**Calculated band gaps for crystals that contain magnesium**

Calculations with PBE in Quantum ESPRESSO gave the band gaps of the 11 crystals that contain magnesium listed here. The mean atomic mass was not a result of the calculations. It followed directly from the formula.

<table>
<tr><th>crystal</th><th>band gap (eV)</th><th>mean atomic mass (u)</th></tr>
<tr><td>MgHgTeSe (R3m)</td><td>0.179</td><td>108</td></tr>
<tr><td>Sr2MgReSe6 (Fm-3m)</td><td>0.000</td><td>86</td></tr>
<tr><td>MgZn3HgSe5 (R3m)</td><td>0.302</td><td>82</td></tr>
<tr><td>MgCu3Se2S2 (P3m1)</td><td>0.000</td><td>55</td></tr>
<tr><td>MgZn3Ge2Sn2N8 (P1)</td><td>0.992</td><td>45</td></tr>
<tr><td>Mg2Zn (C2/c)</td><td>0.000</td><td>38</td></tr>
<tr><td>La2Mg17 (P6_3/mmc)</td><td>0.000</td><td>36</td></tr>
<tr><td>Mg5CdO6 (C2/m)</td><td>2.769</td><td>27</td></tr>
<tr><td>Ba2MgB6O12 (R-3)</td><td>5.236</td><td>26</td></tr>
<tr><td>Mg7ZnO8 (P2/m)</td><td>3.658</td><td>23</td></tr>
<tr><td>LiMgAlF6 (P-31c)</td><td>7.624</td><td>19</td></tr>
</table>

Crystals with a larger band gap mostly had a lower mean atomic mass. Against this tendency, the mean atomic mass of MgZn3HgSe5 (82 u) was higher than that of La2Mg17 (36 u), even though its band gap was larger (0.302 eV against 0.000 eV).